**Crystals of space group Pmn2_1: density and minimum direct gap**

What follows is a table of density and minimum direct gap for 10 crystals of space group Pmn2_1, computed with PBEsol in VASP 6.6.1.

| crystal | density (g/cm³) | minimum direct gap (eV) |
|---|---|---|
| AlBP2 | 2.667 | 0.5 |
| LiCuCl2 | 3.050 | 1.6 |
| Mg2GaAgS4 | 3.380 | 2.2 |
| KAsF4 | 3.618 | 4.8 |
| BaSrCa2Sn2 | 4.264 | 0.3 |
| ScGaN2 | 4.689 | 3.0 |
| FePCl | 4.711 | 0.6 |
| ZnAg2SnS4 | 4.929 | 0.3 |
| Ga3As2P | 4.959 | 0.8 |
| AgSbF4 | 6.159 | 2.3 |

If you sort the crystals by minimum direct gap, the density jumps around without any clear trend. Of the crystals in the table, AgSbF4 has the highest density (6.159 g/cm³) and AlBP2 the lowest density (2.667 g/cm³).